### Change in volume per atom and density of states near the Fermi level for a set of point defects in crystals that contain tin

The calculations used PBEsol in Quantum ESPRESSO and cover 11 point defects in crystals that contain tin. For each, the table gives the change in volume per atom and density of states near the Fermi level.

```
crystal	crystal structure	defect	change in volume (%)	DOS within 0.4 eV of the Fermi level (states/eV per atom)
AuSn	NiAs type	25% Al	-5.144	0.318
InCdAu2Sn	P-6m2	25% Ag	-0.393	0.385
SiGeSn2	R3m	14.3% Sb	2.317	0.248
Li3Ag3Sn2	Pmmm	16.7% Zn	-0.402	0.308
Si3Sn2	R3m	16.7% P	-0.121	0.346
Zn3Ag3Sn2	Pm	16.7% Al, −0.5% biaxial strain in the (010) plane	0.984	0.301
Sn	P6_3/mmc	12.5% Sb	2.394	0.343
Si5Sn	P-3m1	2.5% P	-0.257	0.134
LiLaSnP2	Pmmm	25% Hf	-3.660	0.350
CuAg5Sn2	Pm	20% Au	0.443	0.261
PtSn	NiAs type	Bi-doped, cell of 32 atoms	0.799	0.389
```

No consistent trend connects the change in volume per atom with the density of states near the Fermi level in this table. The 3 crystals that contain silicon have a mean density of states near the Fermi level of 0.243 states/eV per atom, compared with 0.332 states/eV per atom for the others.